Minimum direct gap and density of crystals that contain nitrogen: calculated values

This table collects minimum direct gap and density for 9 crystals that contain nitrogen, all obtained from PBE calculations in VASP 6.6.1. With PBE, volumes usually come out slightly above measured values, which makes densities slightly too low. Some of these crystals exist only on paper, and calculations of this kind do not show which ones can be made.

| crystal | structure | minimum direct gap (eV) | density (g/cm³) |
|---|---|---|---|
| Y2Sc2InN5 | I4/mmm | 0.325 | 5.683 |
| YGaInN3 | Imm2 | 0.563 | 6.906 |
| YSc4B2N7 | Cm | 0.836 | 3.814 |
| NbNO | I4_1md | 1.501 | 5.085 |
| Zr3Si3N8 | R-3m | 1.561 | 5.029 |
| Zr2SN2 | P6_3/mmc | 1.647 | 5.486 |
| Mg7SiN6 | Ibam | 1.726 | 2.891 |
| Li4IN | R-3m | 1.878 | 2.959 |
| ScGaN2 | Pmc2_1 | 2.550 | 4.513 |

The minimum direct gap is largest for ScGaN2, at 2.550 eV, and smallest for Y2Sc2InN5, at 0.325 eV. The density and the minimum direct gap tend to move in opposite directions. Where the density is higher, the minimum direct gap is mostly smaller. Zr2SN2 departs from the tendency relative to YSc4B2N7: a higher density (5.486 g/cm³ against 3.814 g/cm³) with a larger minimum direct gap (1.647 eV against 0.836 eV). The 3 crystals that contain yttrium have a mean minimum direct gap of 0.575 eV. The others average 1.810 eV.